# Density, formation energy and lattice parameter a of crystals of space group F-43m that contain selenium

The table below lists the density, formation energy and lattice parameter a of 8 crystals of space group F-43m that contain selenium, all calculated with PBE in GPAW 26.7.0.

| crystal | density (g/cm³) | formation energy (eV/atom) | a (Å) |
|---|---|---|---|
| Mg2SeS | 2.7 | -1.34 | 11.68 |
| Y4MgZnSe8 | 4.6 | -1.63 | 11.60 |
| K2ZrZnSe4 | 2.6 | -0.84 | 11.25 |
| Al5AgSe8 | 4.6 | -0.74 | 10.79 |
| MgZnAl4Se8 | 4.4 | -0.88 | 10.77 |
| GaW4Se8 | 8.8 | -0.43 | 10.28 |
| AlMo4Se8 | 6.4 | -0.64 | 10.27 |
| FeMo4Se8 | 6.6 | -0.48 | 10.24 |

In this set, the formation energy was highest for GaW4Se8, with -0.43 eV/atom, and lowest for Y4MgZnSe8, with -1.63 eV/atom. A larger lattice parameter a tended to go with a lower formation energy in this set. Against this tendency, Mg2SeS had a larger lattice parameter a than Y4MgZnSe8 (11.68 Å against 11.60 Å) but a formation energy that was higher (-1.34 eV/atom against -1.63 eV/atom). Among the crystals in the table, 3 contain magnesium. Their mean formation energy came to -1.28 eV/atom, while the remaining crystals averaged -0.63 eV/atom. Whether all of these crystals can be made was not settled by these calculations. Some of them exist only on paper.